**Table of mean nearest-neighbour distance and formation energy for crystals that contain niobium**

Calculations with PBEsol in VASP 6.6.1 gave mean nearest-neighbour distance and formation energy for 8 crystals that contain niobium. The table collects the results. No calculation enters the mean atomic mass. It is fixed by the composition.

| crystal | mean nearest-neighbour distance (Å) | formation energy (eV/atom) | mean atomic mass (u) |
|---|---|---|---|
| Nb6WC2O5 (P3m1) | 2.201 | -1.241 | 60.4 |
| TaNb2CN2 (C2) | 2.221 | -1.025 | 67.8 |
| TaNbC2 (P-6) | 2.155 | -0.113 | 74.5 |
| LaNbSe4 (C2/c) | 2.592 | -1.160 | 91.3 |
| NbBO4 (I4_1/amd) | 1.565 | -2.722 | 28.0 |
| HfTi3Nb2N6 (P3m1) | 2.147 | -1.699 | 49.3 |
| HfNbN2 (P-3m1) | 2.203 | -1.632 | 74.9 |
| TaNb3C2N2 (Pm) | 2.214 | -0.836 | 64.0 |

At 2.592 Å, LaNbSe4 has the largest mean nearest-neighbour distance in the table. At the other end stands NbBO4, with 1.565 Å. Where the mean nearest-neighbour distance is larger, the mean atomic mass is usually higher too.

One exception is TaNb2CN2. Its mean nearest-neighbour distance of 2.221 Å exceeds the 2.203 Å of HfNbN2. Its mean atomic mass, 67.8 u, is nevertheless lower than the 74.9 u of HfNbN2. The comparison of TaNb3C2N2 with TaNbC2 gives one more exception. The mean nearest-neighbour distance is 2.214 Å for TaNb3C2N2 and 2.155 Å for TaNbC2, so TaNb3C2N2 has the larger value. The mean atomic mass is 64.0 u for TaNb3C2N2 and 74.5 u for TaNbC2, which makes it lower for TaNb3C2N2.